**Computed band gap and density for a set of crystals that contain silicon**

The table lists the band gap and density of 8 crystals that contain silicon, calculated with HSE06 in VASP. No calculation lies behind the mean atomic mass. The formula fixes it.

| crystal | structure | band gap (eV) | mean atomic mass (u) | density (g/cm³) |
|---|---|---|---|---|
| LaYSi2O7 | C2/c | 6.39 | 36.00 | 4.318 |
| AlSiCN | P3m1 | 4.44 | 20.27 | 3.258 |
| SiSn5N8 | Pm | 1.89 | 52.41 | 5.711 |
| ZnSiAsP | I2_12_12_1 | 1.87 | 49.84 | 4.081 |
| Cu4SiGeS6 | P1 | 1.82 | 45.60 | 4.180 |
| WSi2 | I4/mmm | 0.00 | 80.00 | 9.969 |
| NbSi2 | I4/mmm | 0.00 | 49.69 | 5.702 |
| NiSi2 | fluorite | 0.00 | 38.29 | 4.897 |

Of all entries, WSi2 has the highest density, at 9.969 g/cm³, and AlSiCN the lowest, at 3.258 g/cm³. Mean atomic mass and density tend to rise together in this table.

Compare ZnSiAsP with NiSi2: mean atomic mass 49.84 u against 38.29 u, density 4.081 g/cm³ against 4.897 g/cm³. The mean atomic mass of ZnSiAsP is higher, yet its density is lower. Why is ZnSiAsP less dense than NiSi2 despite heavier atoms? Its volume per atom is larger (20.3 Å³ against 13.0 Å³), and this accounts for the difference.